Films that contain palladium compared by density of states near the Fermi level and maximum atomic spin moment

Calculations with PBE in SIESTA 5.4.2 give the density of states near the Fermi level and maximum atomic spin moment of the 7 films that contain palladium collected in the table. All structures had first been relaxed with PBEsol, and the calculations were then done on them.

| crystal | crystal structure | film | DOS within 0.2 eV of the Fermi level (states/eV per atom) | max. spin moment of an atom (μB) |
|---|---|---|---|---|
| Mn3AuPd2(010) | Cmmm | 6.0 Å | 0.59 | 4.31 |
| FePd(11-20) | R-3m | 5.3 Å | 0.86 | 3.11 |
| Fe2PdPt(110) | Pmmm | 4.3 Å | 0.82 | 3.06 |
| CoPd(10-10) | R-3m | 3.8 Å | 1.37 | 2.11 |
| Co3Pd2(110) | I4/mmm | 3.7 Å | 1.24 | 2.04 |
| Co2NiPd(110) | Pmmm | 6.2 Å | 1.16 | 1.87 |
| NiAuPd2(110) | – | 8 Å, Au at the surface | 1.35 | 0.84 |

No crystal in the table exceeds Mn3AuPd2(010) in maximum atomic spin moment, which reaches 4.31 μB there, and none falls below NiAuPd2(110), at 0.84 μB. There is a tendency for density of states near the Fermi level and maximum atomic spin moment to run in opposite directions: a higher density of states near the Fermi level generally comes with a smaller maximum atomic spin moment. An exception is CoPd(10-10): its density of states near the Fermi level is higher than that of Co2NiPd(110) (1.37 states/eV per atom against 1.16 states/eV per atom), yet its maximum atomic spin moment is larger (2.11 μB against 1.87 μB).